### Calculated density of states near the Fermi level, surface energy and mean nearest-neighbour distance for films with (100) faces that contain ruthenium

Below are the density of states near the Fermi level, surface energy and mean nearest-neighbour distance of 11 films with (100) faces that contain ruthenium, each calculated with PBEsol using the unnamed code.

```
crystal,crystal structure,film,DOS within 0.2 eV of the Fermi level (states/eV per atom),surface energy (J/m²),mean nearest-neighbour distance (Å)
RuB2(100),Pmmn,14.2 Å,0.26,2.90,1.9032
PdRuGe2(100),P2_1,9.7 Å,0.34,1.11,2.5029
RuSn2(100),I4/mcm,6.4 Å,0.44,1.12,2.6443
Al3NiRu(100),I4mm,6.1 Å,0.51,2.48,2.4369
CoRuSi2(100),P2_1,13.7 Å,0.52,2.69,2.3062
Mg3RuC4(100),Immm,5.1 Å,0.56,1.37,1.7855
Zn3Ru(100),I4/mmm,9.3 Å,0.69,1.94,2.5601
V2CoRuGe2(100),Pmn2_1,7.6 Å,0.91,2.05,2.3032
LaRu2As2(100),I4/mmm,4.2 Å,0.93,1.39,2.5109
IrRu(100),C2/m,8.8 Å,1.21,2.83,2.6291
Nb7Ru(100),I4/mmm,4.6 Å,1.32,2.50,2.6282
```

I find no clear link between the surface energy and the density of states near the Fermi level for these crystals. RuB2(100) has the highest surface energy here (2.90 J/m²), while PdRuGe2(100) has the lowest (1.11 J/m²).